The effective electron mass, longitudinal speed of sound, Young's modulus and lattice parameter c in this table come from r2SCAN calculations in VASP and cover 6 crystals of space group Pmmm that contain oxygen.

| crystal | electron mass (mₑ) | longitudinal speed of sound (km/s) | Young's modulus (GPa) | c (Å) |
|---|---|---|---|---|
| Hf2SiSnO8 | 0.480 | 7.0 | 284 | 6.693 |
| SiGeSn2O8 | 0.255 | 8.0 | 303 | 6.521 |
| SnSiO4 | 0.289 | 8.4 | 321 | 6.466 |
| SiGe2SnO8 | 0.283 | 8.7 | 360 | 6.367 |
| Si3SnO8 | 0.375 | 9.9 | 419 | 6.201 |
| Si3GeO8 | 0.450 | 10.9 | 497 | 6.017 |

Of all entries, Si3GeO8 has the highest longitudinal speed of sound, at 10.9 km/s, and Hf2SiSnO8 has the lowest, at 7.0 km/s. I checked the order: by longitudinal speed of sound and by Young's modulus, every crystal lands in the same place.